We report calculated substitution energy, change in volume per atom, density of states near the Fermi level and distance to the site's neighbours for 11 boron-doped crystals that contain tin. Calculations used PBEsol in the unnamed code.

| crystal | crystal structure | defect | substitution energy (eV) | change in volume (%) | DOS within 0.4 eV of the Fermi level (states/eV per atom) | mean distance to neighbours (Å) |
|---|---|---|---|---|---|---|
| Si4Ge3Sn4C5 | Pm | B-doped, cell of 32 atoms | -1.05 | 0.5 | 0.12 | 2.1437 |
| Pt2Si3Sn2C3 | P3m1 | B-doped, cell of 40 atoms | 0.38 | 0.3 | 0.24 | 1.9488 |
| Mn3SnC | Pm-3m | B-doped, cell of 35 atoms | 0.29 | 0.8 | 0.83 | 1.9780 |
| Si2GeSnC2 | Imm2 | B-doped, cell of 30 atoms | 0.63 | -1.3 | 0.20 | 1.6007 |
| Si3Ge4Sn | Cm | B-doped, cell of 32 atoms | 0.68 | -2.8 | 0.11 | 2.1734 |
| Ge2Sn | P3m1 | B-doped, cell of 24 atoms | 1.39 | -4.0 | 0.13 | 2.1964 |
| Si5Sn | P-3m1 | B-doped, cell of 36 atoms | 0.08 | -2.4 | 0.09 | 2.1841 |
| Si2Ge7Sn | R3m | B-doped, cell of 30 atoms | 0.88 | -3.6 | 0.10 | 2.1338 |
| Si3Sn | Cm | B-doped, cell of 24 atoms | 0.06 | -3.6 | 0.11 | 2.1968 |
| SiGe2Sn | R3m | B-doped, cell of 32 atoms | 1.12 | -2.7 | 0.10 | 2.1982 |
| GeSn2C | Pmn2_1 | B-doped, cell of 32 atoms | -1.23 | 0.3 | 0.09 | 2.2636 |

Crystals with a larger distance to the site's neighbours tend to have a lower density of states near the Fermi level. For B-doped Ge2Sn and B-doped Si2Ge7Sn the trend does not hold: B-doped Ge2Sn has the larger distance to the site's neighbours (2.1964 Å, 2.1338 Å for B-doped Si2Ge7Sn), and its density of states near the Fermi level of 0.13 states/eV per atom is higher than the 0.10 states/eV per atom of B-doped Si2Ge7Sn. A second exception is B-doped Mn3SnC against B-doped Si2GeSnC2: the distance to the site's neighbours of B-doped Mn3SnC is larger (1.9780 Å against 1.6007 Å), yet its density of states near the Fermi level is higher (0.83 states/eV per atom against 0.20 states/eV per atom).

The defect energies refer to neutral defects, with atoms exchanged with the pure elements.